**Calculated Young's modulus and volume per atom of crystals of three elements**

For 14 crystals of three elements, the Young's modulus and volume per atom were calculated with PET-OMAD-S. The calculations were run in UPET 0.3.1, and the results are collected in the table.

```
crystal    structure  Young's modulus (GPa)  volume per atom (Å³)
NbW3Si8         P2/m                 367.56                 13.62
Si5Ge7Sn2       Imm2                  93.31                 23.05
Si6Ge5Sn          Cm                 101.02                 22.10
Sn3TeSe2       P-3m1                  59.32                 27.80
InCuSe2        I-42d                  54.00                 24.09
WMoN2           Pnnm                 523.47                  9.87
Al2GaAs3       I-4m2                  92.61                 22.85
In4P3N         P-43m                  92.81                 22.60
MgCdSe2         P3m1                  34.73                 27.17
YHf2B6          R-3m                 440.87                 10.38
Si4GeSn3          Pm                  75.46                 25.34
TaW2Mo        P4/mmm                 250.37                 16.02
Ti3WSi4           Pm                 255.59                 14.24
Sc2AlGa       P4/mmm                 102.53                 18.40
```

Among the listed crystals, the Young's modulus is highest for WMoN2, at 523.47 GPa, and lowest for MgCdSe2, at 34.73 GPa. Crystals with a higher Young's modulus tend to have a smaller volume per atom. Si5Ge7Sn2 and Al2GaAs3 go against this. Although the Young's modulus of Si5Ge7Sn2 (93.31 GPa) is higher than that of Al2GaAs3 (92.61 GPa), a larger volume per atom is obtained for Si5Ge7Sn2: 23.05 Å³ against 22.85 Å³.